# How crystals that contain selenium compare in volume per atom, elastic constant C44 and shear modulus

Here we compare 15 crystals that contain selenium by their volume per atom, elastic constant C44 and shear modulus. Every value comes from a PBE+D3(BJ) calculation in CP2K 2026.2.

```
crystal       structure  volume per atom (Å³)  C44 (GPa)  shear modulus (GPa)
Zn2SeS              R3m                21.172      25.72                   30
Zn3TeSe2          P-3m1                20.160      38.71                   35
Cd3TeSe2          P-3m1                24.506      35.28                   28
BiSbSe3             R3m                27.363      31.65                   27
LiAlSe2             R3m                22.426      12.14                   17
Bi2SeO2          I4/mmm                18.907      19.58                   35
Cd3SeS2           I-4m2                26.475      22.18                   15
ZnHgSe2            P3m1                26.151      15.00                   17
LiAgSe     half-Heusler                19.277      18.86                   17
Sb2Se3             R-3m                26.457      32.53                   28
GaInSe2          P6_3mc                27.197      10.02                   19
Cd2HgSeS2          P3m1                26.879      11.99                   14
Cd2SeS              R3m                27.058      12.47                   15
AlInSe3        P6_3/mmc                24.347      32.37                   22
CdSe          rock salt                22.773      25.95                   32
```

Among the crystals, 4 contain sulfur. Their mean shear modulus is 18 GPa, against 25 GPa for all the others. Where the elastic constant C44 is higher, the shear modulus tends to be higher too. The trend does not hold for AlInSe3 and Bi2SeO2. The elastic constant C44 of AlInSe3 (32.37 GPa) exceeds that of Bi2SeO2 (19.58 GPa), while the shear modulus of AlInSe3 (22 GPa) is lower than the 35 GPa of Bi2SeO2. Cd3SeS2 and GaInSe2 break the pattern too. Cd3SeS2 has the higher elastic constant C44, 22.18 GPa against 10.02 GPa, yet its shear modulus of 15 GPa is lower than the 19 GPa of GaInSe2.